Using GPAW, the minimum direct gaps were calculated at the r2SCAN level for 13 crystals that contain zinc, and the values are summarised in the following table. Structural relaxation had been performed separately, using PBE, before the properties were calculated. The column for mean atomic mass requires no calculation, since it is fixed by the formula of each crystal.

```
crystal             mean atomic mass (u)  minimum direct gap (eV)
ZnCdSe2 (P3m1)                     83.93                    1.121
MgZnSiGeO6 (R3)                    28.64                    4.109
Zn2SeS (P6_3mc)                    60.45                    1.924
MgZnS2 (P-4m2)                     38.45                    3.119
MgZnSeS (P3m1)                     50.18                    2.471
ZnGeN2 (Pna2_1)                    41.51                    2.110
MgZnAl4O8 (F-43m)                  23.26                    5.015
Mg2ZnCdO4 (P4mm)                   36.30                    2.325
ZnBeTeS (R3m)                      58.51                    1.358
SrLaNbZnO6 (F-43m)                 48.08                    3.206
ZnO (P4_2/mnm)                     40.69                    1.142
ZnCdTe2 (P-4m2)                   108.25                    1.231
Li2Zn2AsP (R3m)                    41.76                    1.429
```

Broadly speaking, the mean atomic mass and the minimum direct gap move in opposite directions: where the former is higher, the latter is usually smaller. This tendency is not without exceptions. Zn2SeS has a higher mean atomic mass than ZnO (60.45 u against 40.69 u), yet its minimum direct gap is larger (1.924 eV against 1.142 eV). Another departure from the tendency concerns SrLaNbZnO6 and Mg2ZnCdO4, with mean atomic mass values of 48.08 u and 36.30 u and minimum direct gap values of 3.206 eV and 2.325 eV, respectively, so that the higher mean atomic mass is here accompanied by the larger minimum direct gap.

It should be borne in mind that some of these crystals are purely hypothetical, and calculations of this type do not reveal which of them can be made.